Defect formation energy, maximum shift of a host atom and outward shift of the neighbours of point defects in crystals that contain indium

The table below lists the defect formation energy, maximum shift of a host atom and outward shift of the neighbours of 8 point defects in crystals that contain indium, all calculated with LDA in SIESTA.

| crystal | crystal structure | defect | defect formation energy (eV) | max. shift of a host atom (Å) | mean outward shift of neighbours (Å) |
|---|---|---|---|---|---|
| InN | rock salt | In vacancy, cell of 31 atoms | 4.242 | 0.15 | 0.154 |
| Ga3In2As2P3 | Cm | In-on-Ga antisite (next to 1 As and 3 P), cell of 30 atoms | 0.344 | 0.14 | 0.136 |
| In2Au2BiSb | P-4m2 | In vacancy (site 2 of 2), cell of 23 atoms | 1.421 | 0.23 | 0.042 |
| LiInO | P4/mmm | In-on-Li antisite, cell of 24 atoms | 1.564 | 0.08 | 0.039 |
| Al4In2P5N | Cm | P-on-Al antisite (site 3 of 4), cell of 24 atoms | 2.312 | 0.12 | -0.043 |
| KIn9Ni2 | P6/mmm | In vacancy (next to 8 In and 2 Ni), cell of 23 atoms | 0.650 | 0.25 | -0.069 |
| In2SeS | – | S vacancy, sheet, cell of 35 atoms | 2.617 | 0.31 | -0.276 |
| In4Se3S | P3m1 | Se vacancy (site 3 of 3), cell of 31 atoms | 2.227 | 0.29 | -0.284 |

Across the table, defect formation energies run from 0.344 eV for the In-on-Ga antisite in Ga3In2As2P3 to 4.242 eV for the In vacancy in InN. There is no obvious trend linking maximum shift of a host atom to defect formation energy among these crystals.